Computed maximum atomic spin moments of crystals that contain phosphorus

Calculations with r2SCAN in VASP 6.6.1 were carried out for 16 crystals that contain phosphorus. The table lists the resulting maximum atomic spin moments. The crystal structures had been relaxed with rev-vdW-DF2 beforehand. The mean atomic mass column was taken from the formula, not from the calculations.

```
crystal,max. spin moment of an atom (μB),mean atomic mass (u)
MnPO3 (C2/m),4.5,27
MnPS3 (C2/m),4.4,36
MnPSe3 (C2/m),4.3,65
Mn2PCl (P4mm),3.9,44
CrPI (P-6m2),3.8,70
MnPTe3 (C2/m),3.3,94
CrPTe3 (C2/m),3.2,93
CrPS3 (C2/m),3.1,36
CrAgP2Se6 (C2),3.1,70
CrPSe3 (C2/m),3.0,64
InFePBr (P4mm),2.5,70
Cr2PCl (P4mm),2.3,43
MoPI (P-6m2),1.7,85
VMoP2I2 (P-6m2),1.7,77
NiPS3 (C2/m),1.3,37
Ni2SbPS6 (P31m),0.9,46
```

Across these crystals, the maximum atomic spin moment gave no useful indication of the mean atomic mass.